For 10 films that contain aluminium, the table gives the work function and density of states near the Fermi level as calculated with HISS in the unnamed code. Relaxation of the structures was done earlier with r2SCAN, not with the method used here.

| crystal | crystal structure | film | work function (eV) | DOS within 0.2 eV of the Fermi level (states/eV per atom) |
|---|---|---|---|---|
| AlB2(10-11) | P6/mmm | 6.1 Å | 4.532 | 0.176 |
| NbAl5Ni2(100) | I4/mmm | 7.9 Å | 4.420 | 0.259 |
| Zn2Al7(10-10) | P-31m | 8.5 Å | 3.812 | 0.265 |
| AlAg8(100) | I4/mmm | 8.5 Å | 4.152 | 0.266 |
| Nb2Al3Cu(10-10) | P6_3/mmc | 13.3 Å | 4.201 | 0.274 |
| AlGa8Ni6(10-11) | R-3 | 11.1 Å | 4.636 | 0.305 |
| AlWO4(010) | P2_1/c | 6.8 Å | 4.826 | 0.377 |
| Al3Ru4Mo(100) | I4/mmm | 4.2 Å | 4.704 | 0.485 |
| TiAlCu2(110) | Heusler | 6.3 Å | 4.655 | 0.525 |
| Sr2AlO4(001) | I4/mmm | 6.2 Å | 5.129 | 0.721 |

The highest density of states near the Fermi level belongs to Sr2AlO4(001) at 0.721 states/eV per atom, the lowest density of states near the Fermi level to AlB2(10-11) at 0.176 states/eV per atom. Crystals with a higher density of states near the Fermi level mostly have a larger work function as well. One exception is AlAg8(100) compared with AlB2(10-11): a higher density of states near the Fermi level (0.266 states/eV per atom against 0.176 states/eV per atom), but a smaller work function (4.152 eV against 4.532 eV). TiAlCu2(110) also deviates. Its density of states near the Fermi level of 0.525 states/eV per atom is higher than the 0.377 states/eV per atom of AlWO4(010), but its work function of 4.655 eV is smaller than the 4.826 eV of AlWO4(010).